### Computed gap between filled and empty levels and maximum atomic spin moment for a set of point defects in crystals that contain fluorine

We calculated the gap between filled and empty levels and maximum atomic spin moment of 11 point defects in crystals that contain fluorine with PBEsol in VASP 6.6.1. The results are collected in the table below.

\begin{tabular}{lrrrr}
\hline
crystal & crystal structure & defect & gap between filled and empty levels (eV) & max. spin moment of an atom (μB) \\
\hline
SrCdF4 & R-3m & S-doped, cell of 24 atoms & 0.86 & 0.50 \\
PbF2 & Immm & Ga-doped, +1.6\% biaxial strain in the (110) plane, cell of 24 atoms & 0.61 & 0.42 \\
MnNiF4 & Cmmm & Bi-doped, cell of 24 atoms & 0.00 & 4.51 \\
ZrHfN2F2 & P-4m2 & Hf vacancy, cell of 23 atoms & 0.08 & 0.31 \\
K2GeF6 & P-3m1 & K vacancy, cell of 26 atoms & 0.00 & 0.06 \\
VOF & R-3m & Pb-doped, cell of 24 atoms & 0.00 & 1.87 \\
BaSrF4 & P4/mmm & F vacancy, cell of 23 atoms & 0.35 & 0.06 \\
KBe2BO3F2 & R32 & N-doped, cell of 36 atoms & 1.42 & 0.54 \\
Cs2SiF6 & Fm-3m & Cu interstitial, cell of 37 atoms & 0.67 & 0.32 \\
Li4Co3OF8 & Cm & Co vacancy (site 1 of 3), cell of 47 atoms & 0.00 & 2.68 \\
PbBrF & P4/nmm & Te-doped, cell of 24 atoms & 0.11 & 0.36 \\
\hline
\end{tabular}

The maximum atomic spin moment does not follow the gap between filled and empty levels in any clear way for these crystals.